Transverse speed of sound, minimum optical phonon frequency and mean nearest-neighbour distance of crystals of three elements

Here we report the transverse speed of sound, minimum optical phonon frequency and mean nearest-neighbour distance for 14 crystals of three elements, all calculated with HSE06 using the unnamed plane-wave code.

```
crystal,transverse speed of sound (km/s),min. optical phonon at Γ (cm⁻¹),mean nearest-neighbour distance (Å)
Y3Mg2Sn (P-3m1),2.70,79.49,3.1746
NbAl5Pt2 (I4/mmm),2.89,84.92,2.5845
AlRu3W2 (P4/mmm),3.01,88.24,2.6221
TaW2Mo3 (P4/mmm),3.10,95.07,2.7326
Ta6As5P (P-62m),3.18,118.14,2.5750
Al5InAs6 (C222),3.19,72.86,2.4746
Ti7TaC4 (R3m),3.57,165.88,2.0862
ZrHf3N4 (P4/mmm),3.65,110.81,2.2506
Hf3C2N (I4/mmm),4.04,138.43,2.2898
Al5InP6 (C222),4.11,95.42,2.3851
TiAl10W (P312),4.13,129.96,2.7607
TiAl5Rh (P4/mmm),4.14,162.87,2.5717
Ta2VC3 (P-3m1),4.42,105.40,2.1583
ZrV3C4 (Pm-3m),5.84,188.42,2.1375
```

- The table's highest minimum optical phonon frequency belongs to ZrV3C4 (188.42 cm⁻¹), its lowest to Al5InAs6 (72.86 cm⁻¹).
- The data show a tendency for the minimum optical phonon frequency to follow the transverse speed of sound, so crystals with a higher transverse speed of sound mostly show a higher minimum optical phonon frequency.
- Ta2VC3 and Ti7TaC4 run against this tendency: Ta2VC3 has the higher transverse speed of sound (4.42 km/s against 3.57 km/s), yet its minimum optical phonon frequency is lower (105.40 cm⁻¹ against 165.88 cm⁻¹).
- The tendency likewise fails for Al5InAs6 and AlRu3W2. With 3.19 km/s, the transverse speed of sound of Al5InAs6 is higher than the 3.01 km/s of AlRu3W2, while the minimum optical phonon frequency of Al5InAs6 is lower, at 72.86 cm⁻¹ against 88.24 cm⁻¹.
- Al5InP6 and TiAl5Rh have nearly the same transverse speed of sound (4.11 km/s and 4.14 km/s) but clearly different minimum optical phonon frequencies (95.42 cm⁻¹ and 162.87 cm⁻¹).
- For the 3 crystals that contain titanium, the minimum optical phonon frequency averages 152.90 cm⁻¹, compared with 107.02 cm⁻¹ for the rest.